### Density of states near the Fermi level and work function of films with (110) faces

Here are calculated density of states near the Fermi level and work function for 15 films with (110) faces. The calculations were done with PBE in CP2K 2026.2. The crystal structures were relaxed with PBEsol before these calculations.

<table>
<tr><th>crystal</th><th>crystal structure</th><th>film</th><th>DOS within 0.2 eV of the Fermi level (states/eV per atom)</th><th>work function (eV)</th></tr>
<tr><td>TiAlNiRu(110)</td><td>P4mm</td><td>6.4 Å</td><td>0.48</td><td>4.7</td></tr>
<tr><td>TiAlCoRh(110)</td><td>P4mm</td><td>4.2 Å</td><td>0.77</td><td>4.6</td></tr>
<tr><td>Nb2CN(110)</td><td>P4/mmm</td><td>4.4 Å</td><td>0.60</td><td>3.3</td></tr>
<tr><td>TiN(110)</td><td>rock salt</td><td>5.9 Å</td><td>0.48</td><td>3.2</td></tr>
<tr><td>Hf5C2N3(110)</td><td>I4/mmm</td><td>6.8 Å</td><td>0.22</td><td>2.7</td></tr>
<tr><td>Sn(110)</td><td>I4_1/amd</td><td>10.3 Å</td><td>0.62</td><td>4.3</td></tr>
<tr><td>LiInAgPd(110)</td><td>F-43m</td><td>4.5 Å</td><td>0.31</td><td>4.1</td></tr>
<tr><td>FeCo2Si(110)</td><td>Heusler</td><td>7.8 Å</td><td>0.53</td><td>4.6</td></tr>
<tr><td>Ni2SiGe(110)</td><td>Pmc2_1</td><td>8.7 Å</td><td>0.37</td><td>4.6</td></tr>
<tr><td>BaHg(110)</td><td>CsCl type</td><td>17.3 Å</td><td>0.82</td><td>2.5</td></tr>
<tr><td>ReMoTe2S2(110)</td><td>Imm2</td><td>15.1 Å</td><td>0.30</td><td>4.7</td></tr>
<tr><td>Al2CoRu(110)</td><td>Heusler</td><td>6.2 Å</td><td>1.02</td><td>4.9</td></tr>
<tr><td>MnRh(110)</td><td>CsCl type</td><td>12.7 Å</td><td>0.91</td><td>4.3</td></tr>
<tr><td>Li2GaPt(110)</td><td>F-43m</td><td>6.3 Å</td><td>0.42</td><td>3.7</td></tr>
<tr><td>Nb6C5(110)</td><td>C2/m</td><td>13.5 Å</td><td>0.42</td><td>3.2</td></tr>
</table>

Density of states near the Fermi level ranges from 0.22 states/eV per atom for Hf5C2N3(110) up to 1.02 states/eV per atom for Al2CoRu(110). Knowing the density of states near the Fermi level of a crystal here tells you little about its work function.